Films with (10-10) faces that contain sulfur: calculated surface energy, band gap, ionisation energy and mean nearest-neighbour distance

The following table summarises surface energy, band gap, ionisation energy and mean nearest-neighbour distance for 9 films with (10-10) faces that contain sulfur. The values were computed in GPAW 26.7.0 at the PBEsol level.

| crystal | crystal structure | film | surface energy (J/m²) | band gap (eV) | ionisation energy (eV) | mean nearest-neighbour distance (Å) |
|---|---|---|---|---|---|---|
| Pb6SeS5(10-10) | P-3m1 | 7.3 Å | 0.421 | 0.89 | 5.110 | 2.7169 |
| Sn2PbSe2S(10-10) | P-3m1 | 10.9 Å | 0.422 | 0.21 | 4.607 | 2.7692 |
| CdPb2SeS2(10-10) | P-3m1 | 14.2 Å | 0.436 | 0.75 | 4.837 | 2.7289 |
| Pb3SeS2(10-10) | P-3m1 | 11.0 Å | 0.455 | 0.72 | 4.860 | 2.7640 |
| ZnS(10-10) | wurtzite | 9.8 Å | 0.482 | 2.27 | 5.970 | 2.2648 |
| CdS(10-10) | NiAs type | 6.6 Å | 0.505 | 0.87 | 5.649 | 2.6472 |
| LiGaS2(10-10) | P-3m1 | 15.3 Å | 0.527 | 1.35 | 6.298 | 2.4637 |
| BeS(10-10) | wurtzite | 11.8 Å | 0.685 | 3.28 | 6.352 | 2.0527 |
| Al6SeC3S2(10-10) | P31m | 15.5 Å | 1.129 | 1.46 | 4.737 | 2.0260 |

The highest ionisation energy in the table is found for BeS(10-10) (6.352 eV), the lowest for Sn2PbSe2S(10-10) (4.607 eV). A general tendency is seen: as the band gap becomes larger, the ionisation energy mostly becomes higher too. An exception is seen for Al6SeC3S2(10-10) and CdS(10-10): Al6SeC3S2(10-10) has the larger band gap of the two (1.46 eV against 0.87 eV), yet its ionisation energy is lower (4.737 eV against 5.649 eV). If the table is divided, the 5 crystals that contain selenium give a mean ionisation energy of 4.830 eV, and the others give 6.067 eV.